**Data for sheets that contain aluminium: band gap and layer spacing**

Calculations with LDA in CP2K were performed for 7 sheets that contain aluminium, and the resulting band gap and layer spacing are collected in the table below.

| crystal | form | band gap (eV) | layer spacing (Å) |
|---|---|---|---|
| AlSe | 5 layers | 1.19 | 5.362 |
| Al2SeS | 2 layers | 1.58 | 7.925 |
| Al2GeI2 | turned 180°, I over I | 0.00 | 10.513 |
| AlClO | 3 layers | 5.83 | 7.612 |
| AlBiS3 | 3 layers | 0.00 | 9.219 |
| MgAl2H8 | 3 layers | 4.09 | 5.699 |
| Al2TeSe | 3 layers | 1.16 | 8.283 |

As a rule, the crystals with the larger layer spacing are those with the smaller band gap. This does not hold for AlClO and AlSe. The layer spacing of AlClO is larger (7.612 Å against 5.362 Å), but its band gap is larger (5.83 eV against 1.19 eV).